For 7 crystals of space group C2/m, FLEUR MaX-R8.1 calculations at the PBEsol level give the minimum direct gaps shown below. All crystal structures had first been relaxed with PBE+D3(BJ). The mean atomic mass is not a calculated result. It follows from the formula.

| crystal | mean atomic mass (u) | minimum direct gap (eV) |
|---|---|---|
| AlCl3 | 33 | 5.1 |
| ZnCdCl4 | 53 | 3.7 |
| AlAuCl4 | 61 | 1.7 |
| NaBiCl4 | 62 | 2.7 |
| InSbS3 | 67 | 1.2 |
| InAuCl4 | 76 | 0.9 |
| BiSbS3 | 85 | 0.5 |

By and large, the crystals with the higher mean atomic mass are those with the smaller minimum direct gap. Against this tendency, the mean atomic mass of NaBiCl4 exceeds that of AlAuCl4 (62 u against 61 u), while its minimum direct gap is larger: 2.7 eV against 1.7 eV. The largest minimum direct gap belongs to AlCl3 (5.1 eV), the smallest to BiSbS3 (0.5 eV).